All values in this table were calculated with HSE03, using VASP 6.6.1. It covers the maximum atomic spin moment and gap between filled and empty levels of 9 point defects in crystals that contain phosphorus. Before these calculations, all structures were relaxed with PBE.

\begin{tabular}{lrrrr}
\hline
crystal & crystal structure & defect & max. spin moment of an atom (μB) & gap between filled and empty levels (eV) \\
\hline
Al4AsP3 & P-4m2 & P vacancy (site 2 of 2), +1.5\% biaxial strain in the (001) plane, cell of 31 atoms & 0.051 & 0.000 \\
Al6Sb2As3P & Cm & As vacancy (site 2 of 3), cell of 35 atoms & 0.068 & 0.163 \\
BP & I-4m2 & P vacancy, +1.6\% biaxial strain in the (001) plane, cell of 31 atoms & 0.095 & 0.000 \\
MgCdPI & P3m1 & P-on-I antisite, −1\% biaxial strain in the (0001) plane, cell of 36 atoms & 0.117 & 0.000 \\
AlInP2 & P3m1 & Si-doped, cell of 36 atoms & 0.130 & 0.245 \\
NaSnP & Cmc2\_1 & Ge-doped, +1\% biaxial strain in the (10-10) plane, cell of 24 atoms & 0.193 & 0.000 \\
LiPSe2 & Cc & As-doped, +2.4\% biaxial strain in the (100) plane, cell of 32 atoms & 0.228 & 0.417 \\
Ge2AsP & – & 16.7\% Si, sheet & 0.229 & 0.942 \\
BPO4 & I-4 & B interstitial, cell of 31 atoms & 0.385 & 2.004 \\
\hline
\end{tabular}

A larger gap between filled and empty levels mostly went together with a larger maximum atomic spin moment. Against the tendency, the As vacancy in Al6Sb2As3P shows a larger gap between filled and empty levels than Ge-doped NaSnP (0.163 eV vs. 0.000 eV), while its maximum atomic spin moment is smaller (0.068 μB vs. 0.193 μB).